The table lists the calculated effective electron mass and band gap of 10 crystals that contain scandium, obtained at the PW91 level with SIESTA. The atomic positions and cells came from an earlier relaxation with PBEsol.

| crystal | structure | electron mass (mₑ) | band gap (eV) |
|---|---|---|---|
| YSc2InN4 | Cmme | 0.3 | 0.7 |
| YSc2InN4 | Cccm | 0.3 | 0.7 |
| YScAlN3 | C2/m | 0.3 | 0.4 |
| ScAlN2 | R-3m | 0.4 | 0.7 |
| ScGaN2 | R-3m | 0.5 | 1.4 |
| BaSrScTaO6 | P4/nmm | 0.5 | 3.1 |
| ScInN2 | R-3m | 0.7 | 1.9 |
| BaSc2ZrO6 | P4/mmm | 0.8 | 1.3 |
| LaScO3 | P2_1/m | 0.8 | 4.0 |
| ScTaO4 | Cmc2_1 | 2.1 | 3.4 |

Crystals with a larger effective electron mass mostly had a larger band gap as well. A counterexample came from BaSc2ZrO6 and BaSrScTaO6: with 0.8 mₑ the effective electron mass of BaSc2ZrO6 was larger than the 0.5 mₑ of BaSrScTaO6, but its band gap of 1.3 eV was smaller than 3.1 eV. The series ScAlN2 0.7 eV, ScGaN2 1.4 eV, ScInN2 1.9 eV replaced one element by the next one down its group, and the band gap rose with each step. The largest band gap belonged to LaScO3 (4.0 eV), the smallest to YScAlN3 (0.4 eV). Averaged over the 4 crystals that contain oxygen, the band gap came to 3.0 eV. For the others it was 1.0 eV.